### Computed ionisation energy, surface energy and mean nearest-neighbour distance for a set of films with (10-10) faces

The table contains 6 films with (10-10) faces. For each crystal it shows the ionisation energy, surface energy and mean nearest-neighbour distance, calculated with r2SCAN in GPAW 26.7.0.

| crystal | crystal structure | film | ionisation energy (eV) | surface energy (J/m²) | mean nearest-neighbour distance (Å) |
|---|---|---|---|---|---|
| AlAs(10-10) | wurtzite | 13.9 Å | 5.6 | 0.757 | 2.43 |
| GaAs(10-10) | wurtzite | 3.4 Å | 5.6 | 0.507 | 2.41 |
| ZnSe(10-10) | wurtzite | 13.8 Å | 5.9 | 0.380 | 2.41 |
| MgS(10-10) | wurtzite | 10.5 Å | 6.6 | 0.633 | 2.39 |
| AlP(10-10) | wurtzite | 16.7 Å | 5.9 | 0.915 | 2.34 |
| BeS(10-10) | wurtzite | 8.9 Å | 6.7 | 0.627 | 2.04 |

The table shows a tendency for the mean nearest-neighbour distance to decrease as the ionisation energy increases. Some crystals do not fit this tendency. The tendency does not hold for MgS(10-10) and AlP(10-10). For MgS(10-10), the ionisation energy is 6.6 eV and the mean nearest-neighbour distance is 2.39 Å. For AlP(10-10), they are 5.9 eV and 2.34 Å. So MgS(10-10) has the higher ionisation energy but the larger mean nearest-neighbour distance.